The table lists surface energy and mean nearest-neighbour distance for 11 films with (010) faces. All values were calculated with SevenNet-l3i5 in SevenNet 0.13.0.

| crystal | crystal structure | film | surface energy (J/m²) | mean nearest-neighbour distance (Å) |
|---|---|---|---|---|
| Sc4InN5(010) | Immm | 6.8 Å | 1.0 | 2.2326 |
| Al2CuAg2(010) | Immm | 3.9 Å | 1.1 | 2.5939 |
| TiIrO4(010) | Cmmm | 13.1 Å | 0.7 | 1.9388 |
| Sc2Se3(010) | Pnma | 7.6 Å | 0.2 | 2.6241 |
| PtSi(010) | Pnma | 7.3 Å | 1.2 | 2.3954 |
| NiPdSiGe(010) | Pmn2_1 | 17.2 Å | 1.0 | 2.3864 |
| Ti2WMoC4(010) | C2/m | 7.6 Å | 3.0 | 2.0926 |
| Ag2O3(010) | Fdd2 | 6.5 Å | 0.8 | 2.0204 |
| SiO2(010) | Cc | 13.2 Å | 1.7 | 1.5938 |
| NiPtSi2(010) | Pmc2_1 | 17.2 Å | 1.8 | 2.3193 |
| CoB(010) | Cmcm | 14.3 Å | 2.3 | 1.9661 |

Of all entries, Sc2Se3(010) has the largest mean nearest-neighbour distance (2.6241 Å) and SiO2(010) the smallest (1.5938 Å). Mean nearest-neighbour distance does not follow surface energy in any clear way here.